# Defect formation energy and maximum gap near the Fermi level of hydrogen interstitials from calculation

Using r2SCAN in VASP 6.6.1, we calculated the defect formation energy and maximum gap near the Fermi level of 14 hydrogen interstitials, which the table below summarizes.

| crystal | crystal structure | defect | defect formation energy (eV) | max. gap near the Fermi level (eV) |
|---|---|---|---|---|
| Ga3Sb2As | Imm2 | H interstitial, cell of 31 atoms | 1.656 | 0.4 |
| CuIrGeS4 | Imma | H interstitial, cell of 29 atoms | 1.427 | 0.5 |
| Ba3P4 | Fdd2 | H interstitial, cell of 29 atoms | 0.741 | 0.6 |
| CdAs2 | I4_122 | H interstitial, cell of 25 atoms | 1.188 | 0.7 |
| PtO2 | Pnnm | H interstitial, cell of 25 atoms | -0.128 | 0.7 |
| Al3As2P | I-4m2 | H interstitial, cell of 31 atoms | 2.068 | 1.0 |
| ZnO | R3m | H interstitial, cell of 33 atoms | 1.615 | 1.1 |
| AlGa2InO6 | Cm | H interstitial, cell of 31 atoms | 1.321 | 2.5 |
| Sc2AlGaO6 | Cm | H interstitial, cell of 31 atoms | 1.829 | 3.6 |
| Sr4SnO6 | R-3c | H interstitial, cell of 45 atoms | 2.104 | 3.6 |
| TaAlO4 | Pbcn | H interstitial, cell of 49 atoms | 1.607 | 3.9 |
| ZrHf3O8 | I-42m | H interstitial, cell of 25 atoms | 3.181 | 4.3 |
| AlGaO3 | R32 | H interstitial, cell of 41 atoms | 4.069 | 4.8 |
| GaBO3 | R-3c | H interstitial, cell of 41 atoms | 3.816 | 4.9 |

- The maximum gap near the Fermi level is largest for the H interstitial in GaBO3 (4.9 eV) and smallest for the H interstitial in Ga3Sb2As (0.4 eV).
- Where the maximum gap near the Fermi level is larger, the defect formation energy is usually higher too.
- Compared with the H interstitial in Ga3Sb2As, the H interstitial in AlGa2InO6 has a larger maximum gap near the Fermi level (2.5 eV against 0.4 eV) but a lower defect formation energy (1.321 eV against 1.656 eV), contrary to the trend.
- A second exception is found for the H interstitial in TaAlO4 and the H interstitial in Al3As2P. The H interstitial in TaAlO4 has the larger maximum gap near the Fermi level of the two (3.9 eV against 1.0 eV), yet its defect formation energy is lower than that of the H interstitial in Al3As2P (1.607 eV against 2.068 eV).
- The mean maximum gap near the Fermi level is 3.3 eV among the 9 crystals that contain oxygen and 0.6 eV among the rest.

Energies are given for neutral defects, with the pure elements as the source and sink of exchanged atoms.